Crystals of space group Imm2: volume per atom, density, minimum optical phonon frequency and maximum zone-centre phonon frequency without LO shift

The following table gives the volume per atom, density, minimum optical phonon frequency and maximum zone-centre phonon frequency without LO shift for 11 crystals of space group Imm2. The values are results of SevenNet-l3i5 calculations run in SevenNet 0.13.0.

```
crystal      volume per atom (Å³)  density (g/cm³)  min. optical phonon at Γ (cm⁻¹)  max. phonon at Γ, no LO shift (cm⁻¹)
ScAl2GaO6                   9.610             4.57                               90                                735.06
Si4GeSn                    23.200             3.62                               87                                431.47
Ga3As2P                    22.648             4.77                               83                                330.84
Ti4Al7Co                   15.331             3.96                               75                                372.42
SrRu2PbO6                  12.667             7.77                               72                                545.11
Ga3Sb2P                    26.269             5.10                               62                                311.04
SrCaRu2O6                  12.232             5.78                               31                                560.00
YScAl2O6                   10.119             4.66                              -49                                724.87
HfTa2W2C5                  11.191            14.37                              -78                                620.75
Hf2SiGeO8                  10.831             7.48                             -152                                833.92
Sn2Pb4P2O13                12.996             8.13                             -375                                738.19
```

Crystals with a higher minimum optical phonon frequency tend to have a lower density, although the relation is not strict. The trend does not hold for all pairs. The minimum optical phonon frequency of SrRu2PbO6 is higher than that of YScAl2O6 (72 cm⁻¹ against -49 cm⁻¹), but its density is higher (7.77 g/cm³ against 4.66 g/cm³). Where the table lists a negative phonon frequency, this should be read as an imaginary frequency, and the structure in this form is accordingly not stable.